The following table gives mean nearest-neighbour distance and density for 7 crystals of space group Cm that contain carbon. The values were obtained from PBE calculations performed with VASP.

```
crystal     mean nearest-neighbour distance (Å)  density (g/cm³)
Si5Ge2C5                                 1.8438            3.404
Si4GeSnC4                                1.9738            4.394
Si3SnC2                                  1.9765            3.866
Si4Ge5C3                                 2.0086            4.344
Si7Ge3C4                                 2.0136            3.821
Si4Ge4SnC3                               2.0317            4.532
Nb2WCN2                                  2.2062           10.465
```

In terms of density, Nb2WCN2 (10.465 g/cm³) and Si5Ge2C5 (3.404 g/cm³) mark the two ends of the range. In general, the mean nearest-neighbour distance is larger where the density is higher, although the trend is not strict. Si4GeSnC4 and Si7Ge3C4 run against this tendency. The density of Si4GeSnC4 is higher (4.394 g/cm³ against 3.821 g/cm³), yet its mean nearest-neighbour distance is smaller (1.9738 Å against 2.0136 Å).